Calculated mean nearest-neighbour distances for crystals of three elements

Here we have 18 crystals of three elements, and the table gives their mean nearest-neighbour distances as we calculate them with SevenNet-0 in SevenNet. The formula alone fixes the mean atomic mass, so that column needs no calculation.

| crystal | structure | mean nearest-neighbour distance (Å) | mean atomic mass (u) |
|---|---|---|---|
| Cs2Ba3Sr3 | R3m | 4.3282 | 117.58 |
| TlCu2Se2 | I4/mmm | 2.6636 | 97.88 |
| CoRu4Mo3 | C2 | 2.4894 | 93.88 |
| Na3ScI6 | Fm-3m | 3.1540 | 87.53 |
| HfPbO3 | cubic perovskite | 2.2502 | 86.74 |
| Cd2SeS | Pmn2_1 | 2.6013 | 83.96 |
| Na2HgSe2 | I4/mmm | 2.6930 | 80.90 |
| BaBiO3 | C2/m | 2.3025 | 78.86 |
| SrNi2Ge2 | I4/mmm | 2.5651 | 70.05 |
| AlCo2Ag | P-6m2 | 2.5656 | 63.18 |
| Si5GeSn2 | Cm | 2.4447 | 56.31 |
| Sr2In2O5 | Ima2 | 2.1886 | 53.88 |
| Nb2CN | Fd-3m | 2.2157 | 52.96 |
| NbWO5 | Amm2 | 1.9409 | 50.96 |
| Mg5Cd3S8 | P-4 | 2.4847 | 44.70 |
| HfTi3O8 | Pm | 1.8759 | 37.51 |
| Ca2ZnO3 | P-6m2 | 2.2312 | 32.26 |
| NaScF4 | R-3m | 2.1533 | 23.99 |

If we compare any two crystals, the one with the larger mean nearest-neighbour distance most often has the higher mean atomic mass as well. AlCo2Ag breaks this: its mean nearest-neighbour distance is 2.5656 Å against 2.2502 Å for HfPbO3, so it has the larger mean nearest-neighbour distance, yet its mean atomic mass of 63.18 u is lower than the 86.74 u of HfPbO3.

We also see it for Na2HgSe2 compared with CoRu4Mo3: Na2HgSe2 has the larger mean nearest-neighbour distance, 2.6930 Å to 2.4894 Å, while its mean atomic mass of 80.90 u is lower than the 93.88 u we get for CoRu4Mo3. For CoRu4Mo3 we find a mean nearest-neighbour distance of 2.4894 Å and a mean atomic mass of 93.88 u. For Mg5Cd3S8 the mean nearest-neighbour distance is about the same, 2.4847 Å, but the mean atomic mass is clearly different, 44.70 u. If we scan the mean nearest-neighbour distance column, Cs2Ba3Sr3 comes out on top and HfTi3O8 ends up at the bottom.